## Calculated band gap and electron affinity of films with (110) faces that contain oxygen

The table below covers 12 films with (110) faces that contain oxygen. For each one it gives the band gap and electron affinity as I computed them with HSE06@PBE in GPAW. For the structures I used PBE relaxations done in advance, with a different method from the one used here.

```
crystal      crystal structure    film  band gap (eV)  electron affinity (eV)
ZrHfO4(110)             I4_1/a   7.2 Å          5.510                     1.7
MgO(110)           zinc blende   9.8 Å          4.441                     2.5
HfO2(110)             I4_1/amd   5.7 Å          5.420                     2.6
Si2N2O(110)             Cmc2_1   4.7 Å          4.776                     3.0
LiNO2(110)                Imm2  13.9 Å          4.019                     3.5
TaAlO4(110)             I4_1md   4.6 Å          5.672                     3.6
NbNO(110)               I4_1md   5.6 Å          3.329                     3.8
TaBiO4(110)           I4_1/amd  10.6 Å          4.387                     4.0
HfSnO4(110)               C2/m  11.3 Å          4.091                     4.5
SnSiO4(110)           I4_1/amd  11.6 Å          3.395                     5.9
GeO2(110)               rutile  12.7 Å          2.948                     6.4
SnO2(110)               rutile  10.2 Å          2.105                     6.5
```

As a rough trend, the entries with a larger electron affinity have a smaller band gap. I'd point to TaAlO4(110) and MgO(110) as one exception. The electron affinity is 3.6 eV for TaAlO4(110) and 2.5 eV for MgO(110), while the band gap is 5.672 eV for TaAlO4(110) and 4.441 eV for MgO(110), so the band gap of TaAlO4(110) is larger despite its larger electron affinity. The mean band gap is 3.197 eV among the 3 crystals that contain tin, against 4.500 eV among those that don't. I get the largest band gap for TaAlO4(110), 5.672 eV, and the smallest band gap for SnO2(110), 2.105 eV.